Each row is one of 16 films with (11-20) faces, and the columns give the ionisation energy and band gap. The numbers are calculated, using r2SCAN as implemented in the unnamed code. The crystal structures were relaxed beforehand with PBE, and these calculations start from those structures.

| crystal | crystal structure | film | ionisation energy (eV) | band gap (eV) |
|---|---|---|---|---|
| Cs4PBr(11-20) | R-3m | 12.5 Å | 1.78 | 0.3 |
| NaFeO2(11-20) | R-3m | 9.2 Å | 3.61 | 0.6 |
| Na6BiSb(11-20) | P-6m2 | 13.6 Å | 3.62 | 0.4 |
| Al4SiC2(11-20) | R-3m | 7.1 Å | 4.24 | 0.5 |
| Si2Ge5C3(11-20) | R3m | 6.9 Å | 4.69 | 0.3 |
| Ga3InSb4(11-20) | R3m | 11.2 Å | 4.73 | 0.7 |
| Ga2InSbAs2(11-20) | P3m1 | 6.4 Å | 5.10 | 0.6 |
| In2SbP(11-20) | P3m1 | 8.9 Å | 5.16 | 1.3 |
| Ga2SbAs(11-20) | R3m | 4.2 Å | 5.26 | 1.5 |
| In5As4N(11-20) | R3m | 8.5 Å | 5.27 | 0.8 |
| HgSnCO(11-20) | R3m | 14.5 Å | 5.47 | 0.3 |
| Al2AsP(11-20) | R3m | 6.0 Å | 5.67 | 0.6 |
| LiGaTe2(11-20) | R3m | 6.6 Å | 5.67 | 1.4 |
| CdHgTeSe(11-20) | P3m1 | 4.5 Å | 5.74 | 2.1 |
| ZnCdSe2(11-20) | R3m | 12.6 Å | 5.99 | 1.8 |
| GaInSe3(11-20) | R3c | 10.2 Å | 6.17 | 0.9 |

Roughly speaking, the crystals that have the larger band gap are also the ones with the higher ionisation energy, though there are exceptions. One pair that breaks the pattern is NaFeO2(11-20) and HgSnCO(11-20). The band gap of NaFeO2(11-20) is 0.6 eV and that of HgSnCO(11-20) is 0.3 eV, yet the ionisation energy of NaFeO2(11-20), 3.61 eV, is lower than the 5.47 eV of HgSnCO(11-20).

Comparing In2SbP(11-20) with Al2AsP(11-20) likewise goes against the trend. With 1.3 eV, In2SbP(11-20) has a larger band gap than Al2AsP(11-20) at 0.6 eV, but In2SbP(11-20) ends up with an ionisation energy of 5.16 eV, which is lower than the 5.67 eV we get for Al2AsP(11-20). The 3 crystals that contain selenium have a mean band gap of 1.6 eV. For the rest, the mean is 0.7 eV.